Each row gives the calculated density of states near the Fermi level and work function of one of 10 films that contain tungsten (PBEsol, PySCF). Each structure was first relaxed with PBE.

| crystal | crystal structure | film | DOS within 0.2 eV of the Fermi level (states/eV per atom) | work function (eV) |
|---|---|---|---|---|
| W3Mo(0001) | R-3m | 5.5 Å | 0.95 | 4.238 |
| RuReW2(010) | – | 9 Å, Ru at the surface | 1.29 | 5.201 |
| NbW(010) | Cmmm | 11.4 Å | 0.88 | 4.880 |
| W3Si4Ge2(010) | Fmm2 | 6.9 Å | 0.69 | 4.482 |
| WMoSi4(010) | Cmmm | 7.9 Å | 0.49 | 4.550 |
| WMo(100) | Cmmm | 11.1 Å | 0.90 | 4.134 |
| NbWMoSi6(001) | – | 10 Å, Nb at the surface | 0.48 | 4.882 |
| ReW(010) | – | 9 Å, Re at the surface | 1.07 | 5.229 |
| W2MoSi6(110) | C2/m | 8.5 Å | 0.38 | 4.730 |
| TaWMoSi6(001) | – | 10 Å, Ta at the surface | 0.45 | 4.999 |

The density of states near the Fermi level does not follow the work function in any clear way here. At the extremes of density of states near the Fermi level stand RuReW2(010) with 1.29 states/eV per atom and W2MoSi6(110) with 0.38 states/eV per atom. The 5 crystals that contain silicon have a mean density of states near the Fermi level of 0.50 states/eV per atom, the others one of 1.02 states/eV per atom. NbW(010) and NbWMoSi6(001) have nearly the same work function (4.880 eV, 4.882 eV) but clearly different densities of states near the Fermi level (0.88 states/eV per atom, 0.48 states/eV per atom).